Results for point defects in crystals that contain sulfur: density of states near the Fermi level and maximum shift of a host atom

This table gives the density of states near the Fermi level and maximum shift of a host atom of 19 point defects in crystals that contain sulfur. All values were calculated with rev-vdW-DF2 using VASP 6.6.1.

| crystal | crystal structure | defect | DOS within 0.4 eV of the Fermi level (states/eV per atom) | max. shift of a host atom (Å) |
|---|---|---|---|---|
| NbWSeS3 | P3m1 | W interstitial, cell of 25 atoms | 0.3 | 3.053 |
| NiPtS2 | R3m | Pt vacancy, cell of 27 atoms | 0.6 | 1.431 |
| HfWSe2S2 | P3m1 | Se vacancy (next to 3 Hf), cell of 23 atoms | 0.3 | 0.493 |
| HfTiSe2S2 | P2/m | Se vacancy, cell of 23 atoms | 0.5 | 0.349 |
| PtSeS | P3m1 | Pt-on-Se antisite (site 2 of 3), cell of 36 atoms | 0.2 | 0.178 |
| ZrPtSe2S2 | P3m1 | Se-on-Pt antisite, cell of 24 atoms | 0.2 | 0.177 |
| Pt2Te2SeS | Pm | S vacancy, cell of 23 atoms | 0.4 | 0.176 |
| TaWMoS6 | Cm | W-on-S antisite (site 5 of 6), cell of 27 atoms | 0.2 | 0.154 |
| TaMoSeS3 | P3m1 | Se-on-Mo antisite, cell of 24 atoms | 0.5 | 0.154 |
| TiMoTe2S2 | P3m1 | Ti vacancy, cell of 23 atoms | 0.3 | 0.146 |
| Bi3Sb3Se4S2 | P3m1 | Sb-on-Se antisite (site 2 of 4), cell of 36 atoms | 0.2 | 0.122 |
| TaCrS4 | P-6m2 | Cr-on-Ta antisite, cell of 24 atoms | 0.4 | 0.093 |
| Ti2SeSO | P-6m2 | S vacancy (6-fold site), cell of 29 atoms | 0.7 | 0.091 |
| TiTa2MoS8 | Pmm2 | Ta vacancy (site 2 of 2), cell of 23 atoms | 0.6 | 0.081 |
| TaWS4 | P-6m2 | Ta vacancy, cell of 23 atoms | 0.3 | 0.073 |
| TiMoSeS3 | P3m1 | Se-on-S antisite (site 1 of 6), cell of 36 atoms | 0.3 | 0.061 |
| Pt3TeSe4S | Cm | Te-on-Se antisite (site 4 of 4), cell of 27 atoms | 0.3 | 0.038 |
| ZrTiSe2S2 | P-3m1 | Se vacancy, cell of 23 atoms | 0.5 | 0.028 |
| NbWMo2S8 | Pmm2 | W-on-Mo antisite (site 2 of 2), cell of 24 atoms | 0.3 | 0.006 |

I obtain the largest maximum shift of a host atom for the W interstitial in NbWSeS3, with 3.053 Å, and the smallest for the W-on-Mo antisite in NbWMo2S8, with 0.006 Å. I could not identify a clear trend linking the densities of states near the Fermi level to the maximum shifts of a host atom in this set.